## Calculated surface energy and band gap of films that contain oxygen

Calculated surface energy and band gap are tabulated for 8 films that contain oxygen. Calculations were done with LDA in Quantum ESPRESSO 7.5.

```
crystal,crystal structure,film,surface energy (J/m²),band gap (eV)
TiO2(110),rutile,6.4 Å,0.64,2.4
CdNiO2(11-20),P3m1,6.5 Å,0.68,0.0
Li2CuO2(010),Immm,7.2 Å,0.78,0.0
YClO(101),P4/nmm,9.9 Å,1.16,4.2
MgZn2O3(11-20),P3m1,9.6 Å,1.34,1.7
ScAlO3(11-20),R3c,5.0 Å,1.66,4.0
CoHgPd2O4(100),C2/m,17.7 Å,2.08,0.0
V2CO(11-20),R-3m,7.3 Å,2.88,0.0
```

Knowing the surface energy of a crystal here says little about its band gap.